### Mean nearest-neighbour distance and surface energy of films with (010) faces that contain molybdenum

For 11 films with (010) faces that contain molybdenum we calculated the mean nearest-neighbour distance and surface energy with EAM, using LAMMPS. The results are collected in the table below.

| crystal | crystal structure | film | mean nearest-neighbour distance (Å) | surface energy (J/m²) |
|---|---|---|---|---|
| ZrTaMo(010) | Cmmm | 6.9 Å | 2.785 | 1.785 |
| Ta2WMo2(010) | Fmmm | 6.8 Å | 2.742 | 2.187 |
| TiMo(010) | Cmmm | 4.6 Å | 2.735 | 1.762 |
| TaMo5(010) | Cmmm | 6.7 Å | 2.734 | 2.081 |
| TaWMo2(010) | Cmm2 | 6.8 Å | 2.731 | 2.224 |
| TiMo4(010) | Fmmm | 6.8 Å | 2.727 | 1.999 |
| TaW2Mo3(010) | Cmm2 | 6.7 Å | 2.725 | 2.267 |
| TaMo4(010) | Fmmm | 6.8 Å | 2.722 | 2.144 |
| W2Mo3(010) | Fmmm | 8.9 Å | 2.713 | 2.321 |
| WMo(010) | Cmmm | 6.8 Å | 2.710 | 2.384 |
| WMo3(010) | Cmmm | 8.9 Å | 2.710 | 2.267 |

The highest surface energy in the table is that of WMo(010) (2.384 J/m²), and the lowest is that of TiMo(010) (1.762 J/m²). In general, the surface energy tends to be lower where the mean nearest-neighbour distance is larger.

This tendency is not without exceptions. Ta2WMo2(010) has a larger mean nearest-neighbour distance than TiMo4(010) (2.742 Å against 2.727 Å), yet its surface energy is higher (2.187 J/m² against 1.999 J/m²). Of the crystals in the table, 6 contain tungsten. Their mean surface energy is 2.275 J/m², whereas the remaining crystals average 1.954 J/m².